Consider the 12 crystals of four elements in the table below, whose formation energy, band gap on the k-point mesh and maximum atomic spin moment have been obtained from PBE+U calculations run in VASP. Gaps under 0.1 eV are given as zero. The mean atomic mass is fixed by the formula, so it is not among the calculated results.

\begin{tabular}{lrrrrr}
\hline
crystal & structure & formation energy (eV/atom) & mean atomic mass (u) & gap on the k-point mesh (eV) & max. spin moment of an atom (μB) \\
\hline
Ba5NiSn3O12 & P31m & -2.47 & 61.59 & 1.9 & 1.71 \\
V4Ni3AgO12 & C2/m & -1.82 & 33.99 & 0.0 & 1.76 \\
RbCoP3O9 & P-6c2 & -2.51 & 27.24 & 3.4 & 2.79 \\
RbK2Co2O4 & F222 & -1.45 & 38.39 & 1.0 & 2.84 \\
NaNbFeO4 & P4\_322 & -2.42 & 33.68 & 2.5 & 3.73 \\
Rb3ZnFe2F9 & P6\_3/mmc & -2.79 & 40.30 & 2.8 & 3.78 \\
Ca3MnRhO6 & C2/c & -2.56 & 34.01 & 0.5 & 3.95 \\
CdFeCuF6 & P-31c & -2.25 & 38.42 & 0.1 & 4.30 \\
In2FeNiF7 & Imm2 & -2.31 & 43.38 & 1.5 & 4.39 \\
MnCuAsO4 & Pnma & -1.54 & 36.77 & 0.0 & 4.63 \\
V2MnP4O14 & P-1 & -2.66 & 24.03 & 2.0 & 4.69 \\
Ba4GdAs2P2 & Cmce & -1.10 & 102.04 & 0.0 & 6.92 \\
\hline
\end{tabular}

Among the crystals, 3 contain rubidium. Their mean band gap on the k-point mesh is 2.4 eV, against 0.9 eV for the others. Broadly speaking, the crystals with a larger band gap on the k-point mesh are those with a lower formation energy, though the link is a tendency rather than a rule. A case that runs against it is NaNbFeO4, whose band gap on the k-point mesh of 2.5 eV exceeds the 0.5 eV of Ca3MnRhO6, while its formation energy of -2.42 eV/atom is higher than the value for Ca3MnRhO6, -2.56 eV/atom. We find another departure from the pattern in RbCoP3O9 and V2MnP4O14. With 3.4 eV, the band gap on the k-point mesh of RbCoP3O9 is larger than the 2.0 eV of V2MnP4O14, and yet the formation energy of RbCoP3O9, -2.51 eV/atom, is higher than that of V2MnP4O14, -2.66 eV/atom.